## Change in volume per atom, density of states near the Fermi level and distance to the site's neighbours of point defects in crystals that contain scandium

6 point defects in crystals that contain scandium. Columns: change in volume per atom, density of states near the Fermi level and distance to the site's neighbours. Values calculated with r2SCAN+D3(BJ), run in the unnamed plane-wave code.

```
crystal,crystal structure,defect,change in volume (%),DOS within 0.4 eV of the Fermi level (states/eV per atom),mean distance to neighbours (Å)
Sc2C,CdI2 type,"O-doped, cell of 27 atoms",-1.975,0.77,2.27
Y3ScCu4,Im-3m,"Sr-doped, cell of 32 atoms",2.465,0.64,3.18
Sc5Ge3,P6_3/mcm,"Sn-doped, cell of 32 atoms",1.361,0.57,3.04
ScAl2,cubic Laves,12.5% Hf,-0.727,0.46,3.13
ScAl3,Cu3Au type,25% Ti,-2.580,0.29,2.82
YSc4N5,I4/mmm,"Zr-doped, cell of 50 atoms",-1.150,0.07,2.23
```

In most rows a larger distance to the site's neighbours goes with a larger change in volume per atom. ScAl3 with 25% Ti vs Zr-doped YSc4N5: the distance to the site's neighbours of ScAl3 with 25% Ti is larger (2.82 Å vs 2.23 Å), its change in volume per atom smaller (-2.580 % vs -1.150 %). Contrary to the trend. Range of distance to the site's neighbours: from 2.23 Å for Zr-doped YSc4N5 to 3.18 Å for Sr-doped Y3ScCu4.